**Crystals that contain silicon, calculated Poisson's ratio, effective hole mass, longitudinal speed of sound and density**

Values of Poisson's ratio, effective hole mass, longitudinal speed of sound and density for 7 crystals that contain silicon are given below. They were calculated with the unnamed plane-wave code at the PBEsol level.

| crystal | Poisson's ratio | hole mass (mₑ) | longitudinal speed of sound (km/s) | density (g/cm³) |
|---|---|---|---|---|
| SiCO4 (C222_1) | 0.075 | 2.0 | 7.005 | 2.8 |
| Si7Ge5 (P3m1) | 0.218 | 0.1 | 6.609 | 3.7 |
| Si5SnN8 (Pm) | 0.293 | 1.3 | 8.786 | 3.9 |
| Ti2SiGeO8 (Immm) | 0.266 | 1.7 | 9.396 | 4.7 |
| TiZn2Ni2SiO8 (Imm2) | 0.349 | 1.6 | 7.264 | 5.4 |
| TiZn3NiSiO8 (R3m) | 0.351 | 1.9 | 7.155 | 5.4 |
| Zr3Mn3Ir3Si2Ge (Imm2) | 0.337 | 0.3 | 5.505 | 11.1 |

The density ranges from 2.8 g/cm³ for SiCO4 to 11.1 g/cm³ for Zr3Mn3Ir3Si2Ge. A higher density tends to go with a higher Poisson's ratio. This is a tendency, not a strict rule. Zr3Mn3Ir3Si2Ge and TiZn3NiSiO8 go against this tendency. Zr3Mn3Ir3Si2Ge has the higher density of the two (11.1 g/cm³ against 5.4 g/cm³). Yet its Poisson's ratio is lower: 0.337 against 0.351.